Each row is one of 15 crystals that contain arsenic, with its calculated transverse speed of sound, mean nearest-neighbour distance and elastic constant C44. The method was PBEsol, and the program was CP2K. Not every crystal here is known to be makeable. Calculations of this kind cannot tell, and some exist only on paper.

| crystal | structure | transverse speed of sound (km/s) | mean nearest-neighbour distance (Å) | C44 (GPa) |
|---|---|---|---|---|
| CaAuAs | half-Heusler | 1.686 | 2.82 | 20.93 |
| Sr3AsBr3 | Pm-3m | 2.220 | 3.10 | 13.06 |
| BaTaAsO2 | P4/mmm | 3.061 | 2.36 | 49.13 |
| In3SbAs2 | P3m1 | 2.026 | 2.69 | 20.33 |
| AlBAsN | R3m | 4.918 | 1.80 | 69.22 |
| Al3SbAs2 | P3m1 | 3.000 | 2.51 | 30.15 |
| InAs | zinc blende | 2.168 | 2.66 | 34.17 |
| Al2AsP | R3m | 3.744 | 2.41 | 37.16 |
| GaAlAs2 | R3m | 3.043 | 2.47 | 35.37 |
| IrAs3 | Im-3 | 3.143 | 2.46 | 81.67 |
| AlAs | wurtzite | 3.208 | 2.48 | 30.38 |
| GaIn2AsP2 | P3m1 | 2.591 | 2.48 | 28.78 |
| TiAs | rock salt | 3.343 | 2.58 | 40.08 |
| LaAs | rock salt | 2.659 | 3.07 | 29.63 |
| ScAlAs2 | P4/mmm | 3.047 | 2.68 | 25.83 |

Crystals with a higher elastic constant C44 tend to have a smaller mean nearest-neighbour distance. InAs and GaIn2AsP2 go against this. InAs has the higher elastic constant C44 (34.17 GPa against 28.78 GPa) but the larger mean nearest-neighbour distance (2.66 Å against 2.48 Å).